**Maximum gap near the Fermi level and maximum atomic spin moment for a set of point defects in crystals that contain lithium**

The maximum gap near the Fermi level and maximum atomic spin moment of 6 point defects in crystals that contain lithium were calculated with VASP at the HSE06 level and are collected in the table. The geometries used here come from an earlier relaxation with PBE.

```
crystal    crystal structure                                                                       defect  max. gap near the Fermi level (eV)  max. spin moment of an atom (μB)
Li2IrReO6                R-3                                                                     12.5% Zn                               0.737                               0.2
LiNbMnO4              P4_322                                                    F-doped, cell of 28 atoms                               2.188                               4.5
LiI                 wurtzite  Li interstitial, −1.2% biaxial strain in the (0001) plane, cell of 37 atoms                               3.719                               0.1
LiIO3                   P6_3                                                    W-doped, cell of 30 atoms                               4.250                               0.2
Li2CN2                I4/mmm                                                    S-doped, cell of 45 atoms                               4.615                               0.3
NaLiCl2O8               Amm2                                                   Se-doped, cell of 24 atoms                               5.182                               0.2
```

Se-doped NaLiCl2O8 has the largest maximum gap near the Fermi level in the table (5.182 eV), and Li2IrReO6 with 12.5% Zn the smallest maximum gap near the Fermi level (0.737 eV). In this table there is no clear relation between maximum atomic spin moment and maximum gap near the Fermi level.